We calculated the shear modulus, elastic constant C44 and density of 14 crystals of space group P4/mmm. The calculations used PET-OMat-S and were run in UPET.

| crystal | shear modulus (GPa) | C44 (GPa) | density (g/cm³) |
|---|---|---|---|
| Rh2WMo | 140.94 | 177 | 13.6 |
| Hf2CN | 175.58 | 156 | 13.1 |
| TaNbC2 | 167.25 | 130 | 10.9 |
| Cu7Ir | 51.80 | 90 | 10.8 |
| MnCo7 | 81.35 | 119 | 8.8 |
| TaAl2Co | 78.09 | 104 | 8.4 |
| NbAlCu2 | 64.26 | 114 | 7.3 |
| Sr2CrAuO4 | 46.16 | 23 | 6.7 |
| WSeO2 | 87.73 | 47 | 6.6 |
| Sc3InN4 | 124.66 | 131 | 5.3 |
| GeSnS2 | 27.41 | 16 | 4.7 |
| SrLi4Se2I2 | 11.10 | 8 | 3.4 |
| TiCoF6 | 32.42 | 18 | 3.0 |
| Mg6Zn2BN | 33.46 | 30 | 2.9 |

In general, a higher elastic constant C44 goes with a higher density. Compare Sc3InN4 with Cu7Ir. The elastic constant C44 is 131 GPa for Sc3InN4 and 90 GPa for Cu7Ir. The density is 5.3 g/cm³ for Sc3InN4 and 10.8 g/cm³ for Cu7Ir, so it is lower for the crystal with the higher elastic constant C44. Mg6Zn2BN and GeSnS2 also break the trend. Mg6Zn2BN has the higher elastic constant C44 (30 GPa against 16 GPa), but its density is lower (2.9 g/cm³ against 4.7 g/cm³). The elastic constant C44 of TaNbC2 is 130 GPa, close to the 131 GPa of Sc3InN4. The density, however, is 10.9 g/cm³ for TaNbC2 and 5.3 g/cm³ for Sc3InN4.